Computed maximum atomic spin moment and degree of spin polarisation near the Fermi level of crystals of three elements

Calculated with BLYP in VASP 6.6.1, the maximum atomic spin moment and degree of spin polarisation near the Fermi level of 12 crystals of three elements are collected in the table below. PBEsol was used beforehand to relax the crystal structures.

```
crystal            max. spin moment of an atom (μB)  degree of spin polarisation (%)
Li2FeO2 (Immm)                                 1.86                            100.0
Li2MnO2 (Immm)                                 2.80                            100.0
VPbO2 (R-3m)                                   1.67                             91.5
VSnO2 (R-3m)                                   1.72                             90.2
FeRhGe (P-62m)                                 2.63                             56.3
InCo2Cu (Cm)                                   1.41                             53.2
Fe3Cu3Sb2 (P-4m2)                              2.38                             45.5
MnFeF6 (R-3)                                   3.69                             43.2
Co3Cu3Sb2 (P-4m2)                              0.98                             40.7
TiFeTe4 (P2/m)                                 0.95                             36.3
CaMnSn (P4/nmm)                                3.35                             19.5
LaMnSi2 (Cmcm)                                 1.80                             18.4
```

A mean degree of spin polarisation near the Fermi level of 95.4 % is found for the 4 crystals that contain oxygen, against 39.1 % for the others. Degree of spin polarisation near the Fermi level shows no clear dependence on maximum atomic spin moment here.